Calculated values of band gaps are given for 9 crystals that contain germanium. The calculations used PBE in SIESTA. Before the calculations, the structures were relaxed using PBEsol. The mean atomic mass is fixed by the formula and does not depend on the calculations.

| crystal | mean atomic mass (u) | band gap (eV) |
|---|---|---|
| Pt6Si2Ge (P31m) | 144 | 0.00 |
| AuPtGe2 (Pnnm) | 134 | 0.00 |
| OsGe (P2_13) | 131 | 0.36 |
| W3Si4Ge2 (C2/m) | 90 | 0.00 |
| CrFeRh4Ge2 (R-3m) | 83 | 0.00 |
| HfGe2N4 (R3m) | 54 | 1.02 |
| HfGeO4 (I-4m2) | 53 | 2.92 |
| ZrGe2SnO8 (Pmm2) | 40 | 0.86 |
| Li4Ti2SiGeO10 (P-4m2) | 21 | 3.48 |

Averaged over the 3 crystals that contain oxygen, the band gap is 2.42 eV. The remaining crystals average 0.23 eV. As a tendency, a larger band gap goes with a lower mean atomic mass. For OsGe and CrFeRh4Ge2 the order is different: OsGe has the larger band gap (0.36 eV versus 0.00 eV), while its mean atomic mass (131 u) is higher than that of CrFeRh4Ge2 (83 u).